Young's modulus and density computed for crystals that contain sulfur

For 9 crystals that contain sulfur we calculated the Young's modulus and density with LDA, using CP2K 2026.2, and the results are collected in the table below.

| crystal | structure | Young's modulus (GPa) | density (g/cm³) |
|---|---|---|---|
| Mo2TeSeS2 | R3m | 99.06 | 6.6 |
| Zr2SeS3 | P3m1 | 72.21 | 4.6 |
| SiSnS4 | P-4m2 | 49.53 | 3.5 |
| Ga2CdS4 | spinel | 77.42 | 4.6 |
| Hg5Se2S3 | I-4m2 | 42.37 | 8.0 |
| Ca5SeS4 | C2/m | 108.08 | 3.0 |
| Cd2TeS | P-4m2 | 43.35 | 5.6 |
| TiSnSe2S2 | P2/m | 55.53 | 5.1 |
| Na3SbS4 | I-43m | 30.59 | 3.1 |

We see no clear connection between the density and the Young's modulus among these crystals.